Calculated values, PBE0@PBE in GPAW 26.7.0: minimum direct gaps for 9 crystals of space group F-43m, one row per crystal. Geometries: relaxed earlier with PBE, then kept fixed for these calculations. I took the mean atomic mass from the formula, not from the calculations.

```
crystal	minimum direct gap (eV)	mean atomic mass (u)
BaCaYBiO6	4.376	57.1
CsKSnCl6	4.628	55.9
CaZrHfPbO6	5.261	61.3
Mg4SiSnO8	5.486	26.6
BaCaYTaO6	5.897	54.3
BaCaYAsO6	5.933	43.7
CsLiMoO4	6.846	42.8
BaCaYPO6	7.125	39.3
CsClO4	7.986	38.7
```

I get the smallest minimum direct gap for BaCaYBiO6 (4.376 eV) and the largest minimum direct gap for CsClO4 (7.986 eV). Where the mean atomic mass is higher, the minimum direct gap is usually smaller. The rule is not strict. One exception is CsLiMoO4: its mean atomic mass is higher than that of Mg4SiSnO8 (42.8 u against 26.6 u), yet its minimum direct gap is larger (6.846 eV against 5.486 eV).